Films with (001) faces: density of states near the Fermi level and work function

This table collects the calculated density of states near the Fermi level and work function of 13 films with (001) faces. All values come from revPBE calculations carried out in Quantum ESPRESSO. The geometries were taken from an earlier relaxation with PBE.

| crystal | crystal structure | film | DOS within 0.2 eV of the Fermi level (states/eV per atom) | work function (eV) |
|---|---|---|---|---|
| TaC(001) | rock salt | 9.0 Å | 0.32 | 3.3 |
| HfN(001) | rock salt | 6.8 Å | 0.34 | 2.3 |
| Zr2HfCN2(001) | Immm | 9.8 Å | 0.40 | 2.4 |
| W2MoSi6(001) | C2/m | 8.9 Å | 0.49 | 4.0 |
| HfTaSi4(001) | – | 9 Å, Hf at the surface | 0.52 | 3.5 |
| NiSi(001) | – | 8 Å, Si at the surface | 0.53 | 4.4 |
| TiAl4(001) | Immm | 21.1 Å | 0.77 | 4.6 |
| TaSi2(001) | – | 9 Å, Ta at the surface | 0.80 | 4.2 |
| Zr2NiPt(001) | – | 8 Å, Pt at the surface | 0.91 | 4.1 |
| ZrNi(001) | – | 8 Å, Ni at the surface | 0.95 | 3.8 |
| IrRu(001) | Pmmn | 19.0 Å | 1.22 | 4.6 |
| Pd5Pt2(001) | – | 14 Å, Pt at the surface | 2.20 | 5.5 |
| Pd(001) | – | 14 Å, Pd at the surface | 2.25 | 4.9 |

On the whole, a higher density of states near the Fermi level goes with a larger work function. ZrNi(001) is an exception: its density of states near the Fermi level is higher than that of NiSi(001) (0.95 states/eV per atom against 0.53 states/eV per atom), yet its work function is smaller (3.8 eV against 4.4 eV). The comparison of Zr2NiPt(001) with TiAl4(001) gives a further exception. The density of states near the Fermi level is 0.91 states/eV per atom for Zr2NiPt(001) and 0.77 states/eV per atom for TiAl4(001), so Zr2NiPt(001) has the higher density of states near the Fermi level, yet its work function of 4.1 eV is smaller than the value of 4.6 eV for TiAl4(001). The mean density of states near the Fermi level is 0.42 states/eV per atom for the 3 crystals that contain hafnium and 1.04 states/eV per atom for the remainder.